## Crystals of space group P2_1/m: volumes per atom

Let's look at 13 crystals of space group P2_1/m. We use VASP with PBE to calculate their volumes per atom, and the table sums them up. One column is not a calculated result: the mean atomic mass, which we read off the formula.

```
crystal  mean atomic mass (u)  volume per atom (Å³)
Cu                       63.5                 12.04
MgC                      18.2                 12.99
TiNi                     53.3                 13.82
Ti                       47.9                 17.38
Ga                       69.7                 19.23
Hf                      178.5                 22.38
Ge2Sn                    88.0                 22.47
NaOs                    106.6                 24.90
ZrSe3                    82.0                 26.31
LiSm                     78.7                 26.93
BaS                      84.7                 40.75
Sr                       87.6                 55.62
Ba                      137.3                 63.77
```

The table shows a clear tendency. Crystals whose volume per atom is larger mostly have a mean atomic mass that is higher too. Compare BaS with Hf. With 40.75 Å³ against 22.38 Å³, BaS has the larger volume per atom, yet its mean atomic mass of 84.7 u comes out lower than the 178.5 u we find for Hf. The volume per atom runs from 12.04 Å³ for Cu up to 63.77 Å³ for Ba.